### Volume per atom and density of crystals of space group R-3c

We calculated the volume per atom and density of 9 crystals of space group R-3c with PBE, using the unnamed plane-wave code. The table collects the results. Mean atomic mass is given for reference. It is determined by the formula, not computed.

| crystal | volume per atom (Å³) | mean atomic mass (u) | density (g/cm³) |
|---|---|---|---|
| K3Te2 | 41.9 | 74 | 2.95 |
| In2P3 | 25.1 | 65 | 4.27 |
| Be3Br2 | 23.0 | 37 | 2.70 |
| Li3ReBi | 20.6 | 83 | 6.71 |
| Sn2F3 | 18.1 | 59 | 5.39 |
| Si3C2 | 11.1 | 22 | 3.25 |
| HfB3 | 10.1 | 53 | 8.64 |
| Be2B3 | 7.2 | 10 | 2.33 |
| Be2H3 | 6.4 | 4 | 1.10 |

Crystals with a higher mean atomic mass mostly have a higher density too. K3Te2 and HfB3 go against this. K3Te2 has the higher mean atomic mass, 74 u to 53 u, while its density of 2.95 g/cm³ is lower than the 8.64 g/cm³ of HfB3. Compared with HfB3, K3Te2 has heavier atoms and still the lower density. That follows from the room its atoms take up, 41.9 Å³ against 10.1 Å³, since density is mean atomic mass divided by volume per atom. The density ranges from 1.10 g/cm³ for Be2H3 up to 8.64 g/cm³ for HfB3. If we group by whether the crystals contain beryllium, the 3 that do average 2.04 g/cm³ in density, and the others 5.20 g/cm³.